The values in the table are not measured but calculated: elastic constant C44 and band gap for 18 crystals that contain oxygen, obtained with PBEsol in VASP 6.6.1.

| crystal | structure | C44 (GPa) | band gap (eV) |
|---|---|---|---|
| Cs3TaO8 | I-42m | 8.4 | 3.196 |
| FeCoO2 | P4/mmm | 8.5 | 0.000 |
| CsO | P6_3/mmc | 12.3 | 1.881 |
| GaCu2BiO4 | P-3m1 | 17.6 | 0.622 |
| GaIn2Cu3O6 | P-3m1 | 20.8 | 0.396 |
| CaZn2O3 | I-4m2 | 26.1 | 1.419 |
| CaCO3 | R-3c | 34.7 | 4.999 |
| SbO2 | fluorite | 39.0 | 0.000 |
| Li3VO4 | I-42m | 48.3 | 4.013 |
| Ca6SiSnO2 | P4/mmm | 53.0 | 0.000 |
| ScInO3 | R3m | 56.9 | 2.223 |
| Yb3SnO | Pm-3m | 60.6 | 0.000 |
| NaBiO3 | R3c | 67.2 | 0.537 |
| LaLuSc2O6 | R3 | 71.2 | 4.333 |
| La2Zr2O7 | Fd-3m | 92.0 | 3.862 |
| ZrSeO | P4/nmm | 97.4 | 0.418 |
| ZnGa2O4 | spinel | 110.9 | 2.484 |
| CaLaTiAlO6 | F-43m | 124.6 | 2.869 |

Comparing the band gap and the elastic constant C44 column, we find no clear trend between them. A mean elastic constant C44 of 95.9 GPa is found for the 3 crystals that contain lanthanum, and one of 44.1 GPa for the rest.

Keep in mind that PBEsol tends to give band gaps smaller than those measured.